We calculated the density, formation energy and volume per atom of 17 crystals of space group I-4m2 with PET-MAD-S 1.6, using UPET, and the results are collected in the table.

| crystal | density (g/cm³) | formation energy (eV/atom) | volume per atom (Å³) |
|---|---|---|---|
| LiTa2InN4 | 10.55 | -0.79 | 10.623 |
| Ga2InN3 | 6.47 | -0.44 | 12.678 |
| Si12GeC3 | 2.87 | 0.24 | 16.090 |
| Ga2InB2P5 | 4.12 | -0.21 | 17.372 |
| AlIn2SbN2 | 6.15 | -0.34 | 18.299 |
| Ga2CuAsS2 | 4.71 | -0.60 | 20.102 |
| MgZn2SeS2 | 3.82 | -1.18 | 21.624 |
| AlGa2SbP2 | 4.21 | -0.44 | 22.996 |
| Zn5TeSe4 | 5.37 | -0.80 | 23.829 |
| GaIn2AsP2 | 4.90 | -0.39 | 24.630 |
| YSnSbS4 | 4.35 | -0.99 | 24.955 |
| Sc2GeTe2S2 | 4.51 | -1.18 | 25.366 |
| Ga3Sb2P | 5.19 | -0.27 | 25.807 |
| MgScS2I | 3.22 | -1.60 | 26.824 |
| Mg4CdSe5 | 3.74 | -1.33 | 26.837 |
| Al2GaSb2As | 4.53 | -0.34 | 27.007 |
| GaSb2As2P | 4.85 | 0.25 | 28.167 |

- The formation energy spans from -1.60 eV/atom for MgScS2I up to 0.25 eV/atom for GaSb2As2P.
- In this set, the density does not follow the formation energy in any recognisable way.
- LiTa2InN4 and Zn5TeSe4 have nearly the same formation energy, -0.79 eV/atom and -0.80 eV/atom, yet their densities differ clearly: 10.55 g/cm³ against 5.37 g/cm³.